Results for crystals that contain sulfur: band gaps

For 8 crystals that contain sulfur, the band gaps come from calculations with HSEsol in VASP. The table collects them. The structures used here were relaxed with PBE before these calculations were made. The mean atomic mass column is not computed. It is fixed by the chemical formula.

```
crystal               band gap (eV)  mean atomic mass (u)
WS3 (ReO3 type)                0.00                  70.0
Sn2Pb3Se3S2 (R-3m)             0.40                 116.0
ZnPbS2 (R-3m)                  0.68                  84.2
La2ZrS2N2 (P-6m2)              1.08                  65.9
Hf3TiS8 (P-4m2)                1.17                  70.0
LiAgS (half-Heusler)           1.46                  49.0
FeS2 (Pa-3)                    1.94                  40.0
ZnCd2S3 (I-4m2)                2.20                  64.4
```

- As a tendency, the band gap is smaller in crystals whose mean atomic mass is higher.
- Compare ZnPbS2 with WS3. The mean atomic mass is 84.2 u for ZnPbS2 and 70.0 u for WS3. The band gap is 0.68 eV for ZnPbS2 and 0.00 eV for WS3, so it is larger for the crystal with the higher mean atomic mass.
- ZnCd2S3 has the largest band gap in the table, 2.20 eV. WS3 has the smallest, 0.00 eV.